Each of the 9 films that contain cobalt in this table has its density of states near the Fermi level and maximum atomic spin moment from an LDA calculation run in GPAW.

```
crystal        crystal structure    film  DOS within 0.2 eV of the Fermi level (states/eV per atom)  max. spin moment of an atom (μB)
CoRh(100)                   Pmmn   5.2 Å                                                       1.59                               1.8
CoIrRu(11-20)               P3m1   5.3 Å                                                       1.44                               1.3
In2CoNi(110)              P4/mmm   4.3 Å                                                       1.26                               1.0
Co3Cu2(001)                 Immm  12.1 Å                                                       1.22                               1.7
CoPd(10-10)                P-3m1   9.1 Å                                                       1.09                               1.8
Co2Pd(11-20)           CdI2 type   6.4 Å                                                       1.05                               1.9
Co4Cu(001)                  Immm   6.1 Å                                                       1.01                               1.7
FeCoRuSi(110)              F-43m   4.0 Å                                                       0.86                               2.6
MnCo2Si(110)             Heusler   5.8 Å                                                       0.83                               3.0
```

Sorting the table by density of states near the Fermi level reveals a broad trend: crystals with a higher density of states near the Fermi level mostly have a smaller maximum atomic spin moment. The rule does not hold for every pair. CoRh(100) has a higher density of states near the Fermi level than In2CoNi(110) (1.59 states/eV per atom against 1.26 states/eV per atom), yet a larger maximum atomic spin moment (1.8 μB against 1.0 μB). No other crystal in the table reaches the maximum atomic spin moment of MnCo2Si(110), 3.0 μB, and none falls below that of In2CoNi(110), 1.0 μB.